For 9 crystals of space group Fm-3m, the mean nearest-neighbour distance and density of states near the Fermi level below were calculated with r2SCAN in the unnamed code. The formula alone fixes the mean atomic mass, so it is not a result of the calculations.

```
crystal,mean nearest-neighbour distance (Å),DOS within 0.2 eV of the Fermi level (states/eV per atom),mean atomic mass (u)
VW3,2.704,0.393,150.6
Ba2CeRuO6,2.211,0.401,61.2
Ta3Ru,2.784,0.592,161.0
Ba2ScTiO6,2.170,0.678,46.3
Ba2ScZrO6,2.269,0.703,50.7
Ba2ScHfO6,2.256,0.725,59.4
Ba2ScSnO6,2.241,0.789,53.4
Ta3Mo,2.822,1.039,159.7
Ta3Nb,2.862,1.319,158.9
```

Where the mean nearest-neighbour distance is larger, the mean atomic mass tends to be higher as well. An exception: Ba2ScZrO6 has a larger mean nearest-neighbour distance than Ba2CeRuO6 (2.269 Å against 2.211 Å), and still its mean atomic mass of 50.7 u is lower than that of Ba2CeRuO6, 61.2 u. Ta3Nb has the largest mean nearest-neighbour distance in the table, 2.862 Å. Ba2ScTiO6 has the smallest mean nearest-neighbour distance, 2.170 Å. Across Ba2ScTiO6 2.170 Å, Ba2ScZrO6 2.269 Å, Ba2ScHfO6 2.256 Å, where one element moves down its group, the mean nearest-neighbour distance shows no steady trend.